All the values in the table below come from calculations, not measurements: PBE in the unnamed plane-wave code was used to work out the bulk modulus, elastic constant C33 and effective hole mass of 8 crystals that contain sodium.

| crystal | structure | bulk modulus (GPa) | C33 (GPa) | hole mass (mₑ) |
|---|---|---|---|---|
| Na2TaAsO6 | R-3 | 160 | 298.5 | 2.2 |
| NaLiTa2O6 | R32 | 139 | 264.2 | 2.4 |
| Na3LiNb2Sb2O12 | R3 | 128 | 233.1 | 3.3 |
| NaLiTaNbO6 | R3 | 101 | 205.0 | 2.9 |
| Na4MgTe2Cl2 | I4/mmm | 25 | 28.9 | 0.5 |
| Na4LiH5 | I4/mmm | 24 | 46.7 | 0.8 |
| Na4MgTe2Br2 | I4/mmm | 23 | 26.0 | 0.5 |
| K3Na2Br5 | I4/mmm | 15 | 32.6 | 1.5 |

The bulk modulus ranges from 15 GPa for K3Na2Br5 up to 160 GPa for Na2TaAsO6. As a rule, crystals with a higher elastic constant C33 also have a higher bulk modulus, though there are exceptions. Compared with Na4MgTe2Cl2, Na4LiH5 has the higher elastic constant C33 (46.7 GPa against 28.9 GPa), yet its bulk modulus of 24 GPa is lower than the 25 GPa of Na4MgTe2Cl2. The mean bulk modulus is 132 GPa for the 4 crystals that contain oxygen, and 22 GPa for those that do not.